The following table summarizes the maximum atomic spin moments of 8 crystals of space group Cmmm that contain oxygen, as calculated with SIESTA at the revPBE level. The structures used here were obtained from a preceding relaxation with PBEsol. The mean atomic mass was obtained from the formula and not from the calculations.

| crystal | max. spin moment of an atom (μB) | mean atomic mass (u) |
|---|---|---|
| NbV2RuO8 | 0.612 | 35.32 |
| NbV2IrO8 | 0.821 | 42.92 |
| CoCuO4 | 0.969 | 31.08 |
| TiNbV2O8 | 1.304 | 30.89 |
| VSbO4 | 1.682 | 39.45 |
| V3CrO8 | 2.424 | 27.73 |
| SrFe2O3 | 2.869 | 41.22 |
| NbFeO4 | 3.960 | 35.46 |

For the crystals in the table, the mean atomic mass gives no clear indication of the maximum atomic spin moment.